The values in the following table are the maximum zone-centre phonon frequency without LO shift, refractive index at 193 nm and minimum optical phonon frequency of 9 crystals that contain antimony. I obtained them from PBEsol calculations carried out in VASP 6.6.1.

```
crystal,"max. phonon at Γ, no LO shift (cm⁻¹)",refractive index at 193 nm,min. optical phonon at Γ (cm⁻¹)
In3SbAsP (Pm),304,0.9,28.35
ScAg2SbS4 (P2/m),272,1.4,26.63
BaHfSb2O8 (P-3m1),926,2.3,-72.19
AlGaSbAs (Pmm2),343,0.8,62.79
GaBSbAs (Pmm2),561,1.1,62.99
Ba2BiSbO6 (R-3),665,2.2,19.72
CuSiSbS (R3m),528,1.6,56.19
CaMg2SbN (P4/mmm),407,1.3,79.23
Sb2Te3 (I4_1md),167,1.0,-47.34
```

The refractive index at 193 nm ranges from 0.8 for AlGaSbAs to 2.3 for BaHfSb2O8. Where one crystal has a higher refractive index at 193 nm than another, its maximum zone-centre phonon frequency without LO shift is usually higher too. The maximum zone-centre phonon frequency without LO shift of ScAg2SbS4 is lower than that of AlGaSbAs (272 cm⁻¹ against 343 cm⁻¹), even though ScAg2SbS4 has the higher refractive index at 193 nm (1.4 against 0.8). I compared the 3 crystals that contain arsenic with the remainder. Their mean refractive index at 193 nm is 0.9, that of the others 1.6. Imaginary frequencies are written here with a minus sign. When the table contains one, the structure is not stable in the form shown.